Table below has 7 crystals with the half-Heusler structure. Columns: elastic constant C12 and Debye temperature. All values calculated with PBEsol in VASP 6.6.1.

| crystal | C12 (GPa) | elastic Debye temperature (K) |
|---|---|---|
| LiCdAs | 34.5 | 300 |
| MgAgBi | 52.0 | 176 |
| LuHgSn | 61.7 | 52 |
| HfCoBi | 75.3 | 292 |
| HfRhAs | 138.8 | 302 |
| NbRuSi | 171.4 | 360 |
| TaRuAs | 173.4 | 322 |

For elastic constant C12, TaRuAs is at the top with 173.4 GPa and LiCdAs at the bottom with 34.5 GPa. Crystals with a higher Debye temperature mostly have a higher elastic constant C12 too. Not without exceptions. LiCdAs is an exception with respect to LuHgSn. Its Debye temperature is higher (300 K against 52 K), but its elastic constant C12 is lower (34.5 GPa against 61.7 GPa). Similar Debye temperature, different elastic constant C12: LiCdAs (300 K, 34.5 GPa) and HfRhAs (302 K, 138.8 GPa).